Calculations with PBEsol+D3 in GPAW gave minimum direct gaps for 11 crystals that contain indium. The table collects the results. These calculations start from structures relaxed with PBE+D3(BJ). The mean atomic mass is not a calculated result. It follows from the formula.

```
crystal,structure,minimum direct gap (eV),mean atomic mass (u)
GaInS2,R3m,0.837,62.17
In2SeS,P3m1,0.349,85.17
In2SeS,P-3m1,0.417,85.17
GaInSe2,P3m1,0.259,85.62
GaInSe2,P-6m2,0.397,85.62
GaIn3Se4,P2_1/m,0.309,91.26
GaIn3Se4,Cm,0.236,91.26
GaInTeSe,R3m,0.280,97.78
In6Te2Se3S,Cm,0.205,101.09
InBiSe3,P2_1/m,0.392,112.14
InTe,R3m,0.148,121.21
```

A larger minimum direct gap mostly goes with a lower mean atomic mass. This is a tendency, not a strict rule. The tendency fails for InBiSe3 and GaInSe2 (P3m1). The minimum direct gap is 0.392 eV for InBiSe3 and 0.259 eV for GaInSe2 (P3m1). The mean atomic mass is 112.14 u for InBiSe3 and 85.62 u for GaInSe2 (P3m1), so that of InBiSe3 is higher. The tendency also fails for GaInSe2 (P-6m2) and In2SeS (P3m1). GaInSe2 (P-6m2) has the larger minimum direct gap, with 0.397 eV compared with 0.349 eV. Its mean atomic mass of 85.62 u is nonetheless higher than the value of 85.17 u for In2SeS (P3m1). Compare GaInSe2 (P-6m2) and InBiSe3. Their minimum direct gap is almost equal: 0.397 eV and 0.392 eV. Their mean atomic mass is not: 85.62 u and 112.14 u. Of the crystals in the table, GaInS2 has the largest minimum direct gap, at 0.837 eV. The smallest minimum direct gap belongs to InTe, at 0.148 eV. Averaged over the 3 crystals that contain tellurium, the minimum direct gap is 0.211 eV. Averaged over the others, it is 0.399 eV.